For 10 crystals of four elements, we calculated the elastic constant C13, elastic constant C11 and elastic constant C33 with SevenNet-l3i5, using SevenNet, and the results are collected in the table below.

| crystal | structure | C13 (GPa) | C11 (GPa) | C33 (GPa) |
|---|---|---|---|---|
| ScAlCdTe4 | I-4 | 17.2 | 31.88 | 31 |
| HfIn2CdO6 | P-6m2 | 75.8 | 193.04 | 115 |
| Li3AgH4F8 | R-3m | 30.9 | 54.00 | 115 |
| Na3Ga2In3N6 | P-6 | 39.1 | 100.81 | 127 |
| Mg6SeSO4 | P-3m1 | 69.4 | 182.60 | 195 |
| Ba2TiVO6 | P4/mmm | 122.7 | 201.67 | 221 |
| Ti6VSiC4 | P-6m2 | 104.9 | 331.62 | 249 |
| Al2WMoN4 | P3m1 | 181.6 | 266.72 | 406 |
| Li2NbVO6 | P4/m | 61.8 | 216.61 | 419 |
| Nb2AlCN2 | I4mm | 199.5 | 375.65 | 536 |

There is a broad tendency for the elastic constant C33 to be higher in crystals whose elastic constant C11 is higher. The trend does not hold for Ti6VSiC4 and Li2NbVO6. Although the elastic constant C11 of Ti6VSiC4, 331.62 GPa, is higher than that of Li2NbVO6, 216.61 GPa, its elastic constant C33 is lower, at 249 GPa against 419 GPa. The elastic constant C11 ranges from 31.88 GPa for ScAlCdTe4 up to 375.65 GPa for Nb2AlCN2.